**Calculated substitution energy, change in volume per atom and maximum atomic spin moment of nickel-doped crystals that contain germanium**

Listed here are 8 nickel-doped crystals that contain germanium together with their substitution energy, change in volume per atom and maximum atomic spin moment, each calculated with r2SCAN in the unnamed code.

\begin{tabular}{lrrrrr}
\hline
crystal & crystal structure & defect & substitution energy (eV) & change in volume (\%) & max. spin moment of an atom (μB) \\
\hline
Fe3Ge & Fm-3m & Ni-doped, cell of 32 atoms & -0.692 & 0.08 & 2.76 \\
FeGe2 & I4/mcm & Ni-doped, cell of 24 atoms & -0.093 & -0.95 & 2.06 \\
Ge3N4 & P6\_3/m & Ni-doped, cell of 42 atoms & 3.626 & 0.45 & 1.85 \\
K2Ag2SiGeO6 & C2 & Ni-doped, cell of 36 atoms & 0.314 & 0.08 & 0.94 \\
CdGeP2 & I-42d & Ni-doped, cell of 32 atoms & 1.280 & -1.25 & 0.85 \\
MnAlGe & P4/nmm & Ni-doped, cell of 24 atoms & 0.517 & -1.46 & 2.61 \\
Fe2Co3Ge & P-3m1 & Ni-doped, cell of 36 atoms & 0.630 & -0.22 & 3.18 \\
GeO2 & P3\_121 & Ni-doped, cell of 27 atoms & 4.941 & 0.19 & 2.10 \\
\hline
\end{tabular}

The table does not suggest any clear connection between the substitution energy and the maximum atomic spin moment. Of the crystals in the table, 3 contain iron. Their mean maximum atomic spin moment is 2.67 μB, while that of the other crystals is 1.67 μB. Of the crystals in the table, Ni-doped Fe2Co3Ge has the largest maximum atomic spin moment (3.18 μB) and Ni-doped CdGeP2 the smallest (0.85 μB). All defects are taken as neutral. Their energies are given for exchange of atoms with the pure elements.